# Crystals that contain oxygen: bulk modulus, Debye temperature, density and volume per atom

This table covers 12 crystals that contain oxygen. The columns give bulk modulus, Debye temperature, density and volume per atom, calculated with LDA in CP2K.

| crystal | bulk modulus (GPa) | elastic Debye temperature (K) | density (g/cm³) | volume per atom (Å³) |
|---|---|---|---|---|
| SiO2 (rutile) | 306 | 1197 | 4.337 | 7.7 |
| CuO (rock salt) | 225 | 422 | 7.400 | 8.9 |
| SnO2 (Pa-3) | 214 | 583 | 7.743 | 10.8 |
| YGaO3 (R3c) | 161 | 512 | 6.260 | 11.0 |
| ScGa2InO6 (P-3m1) | 205 | 564 | 5.935 | 11.1 |
| ZnO (wurtzite) | 158 | 390 | 5.867 | 11.5 |
| ScAlIn2O6 (P-6m2) | 191 | 538 | 5.686 | 11.6 |
| PNO (I2_12_12_1) | 53 | 626 | 2.801 | 12.1 |
| Ca3MgO4 (P4/mmm) | 128 | 727 | 3.489 | 12.4 |
| BSbO4 (I-4) | 40 | 315 | 4.311 | 12.6 |
| KBiO3 (cubic perovskite) | 94 | 442 | 6.628 | 14.8 |
| Ca6Ge2SO (C2/m) | 53 | 322 | 3.088 | 23.3 |

A larger volume per atom mostly goes with a lower bulk modulus. KBiO3 does not follow this. Its volume per atom is larger than that of PNO, 14.8 Å³ against 12.1 Å³. Yet its bulk modulus is higher: 94 GPa against 53 GPa. The bulk modulus is highest for SiO2 (306 GPa) and lowest for BSbO4 (40 GPa).